# Density, volume per atom and minimum direct gap of crystals of space group Cm

This table lists the density, volume per atom and minimum direct gap of 15 crystals of space group Cm. The values were calculated with PBE in GPAW 26.7.0.

```
crystal,density (g/cm³),volume per atom (Å³),minimum direct gap (eV)
SnPbTeS,6.7,29.939,0.356
Pb6Se5S,6.4,35.977,1.172
Cd2TeSe,5.5,32.651,0.425
HfTi2GeO8,5.4,12.245,2.546
Ga5BAs6,5.1,22.021,0.327
Si2Ge3C5,4.7,11.794,1.146
Al3InN4,4.4,11.920,2.137
Al2GaSbAs2,4.3,25.707,0.692
Li2CuTeS3I,3.6,24.389,1.315
Mg4Te3Se,3.6,32.357,2.037
Mg6Se5S,3.0,26.203,2.651
Rb2K2Se3S3,3.0,32.278,0.959
Si9Sn,2.8,21.767,0.566
Al5InP6,2.8,21.726,1.874
Al3BP4,2.4,18.493,0.830
```

Among these crystals, the minimum direct gap is largest for Mg6Se5S, with 2.651 eV. It is smallest for Ga5BAs6, with 0.327 eV. Knowing the minimum direct gap of a crystal in this table does not help much to guess its density.